In VASP 6.6.1, with PBE, the maximum atomic spin moment and maximum gap near the Fermi level were calculated for 12 point defects in crystals that contain titanium, and the table reports the results. Relaxation of the crystal structures had been done beforehand with PBEsol.

| crystal | crystal structure | defect | max. spin moment of an atom (μB) | max. gap near the Fermi level (eV) |
|---|---|---|---|---|
| TiSiC2 | P3m1 | N-doped, cell of 48 atoms | 0.1 | 0.9 |
| Li5TiP3 | C2/c | Ti vacancy, cell of 35 atoms | 0.3 | 0.9 |
| SrTiO3 | P4/mmm | 8.33% N, +1% biaxial strain in the (001) plane | 0.4 | 1.3 |
| HfTi3O8 | Cmmm | 6.25% N | 0.5 | 1.5 |
| Mg2Ti3O8 | P6_3mc | Mg vacancy (4-fold site), cell of 25 atoms | 0.5 | 1.9 |
| BaTiO3 | R3m | Ba vacancy, cell of 34 atoms | 0.1 | 2.3 |
| Hf2TiVO8 | Pm | Cl-doped, cell of 24 atoms | 1.6 | 2.6 |
| Ba3Ti2SnO9 | Cmm2 | Ba vacancy (site 2 of 2), cell of 29 atoms | 0.0 | 2.7 |
| CaTiSiO5 | C2/c | Ca vacancy, cell of 31 atoms | 0.4 | 2.8 |
| ZrHfTiGeO8 | I-4 | Nb-doped, cell of 48 atoms | 0.8 | 2.9 |
| ZrHfTi2O8 | Pm | H interstitial, cell of 25 atoms | 0.3 | 2.9 |
| TiSiO4 | C2 | Ta-doped, cell of 36 atoms | 0.2 | 3.8 |

No clear link between the maximum gap near the Fermi level and the maximum atomic spin moment appears among these crystals.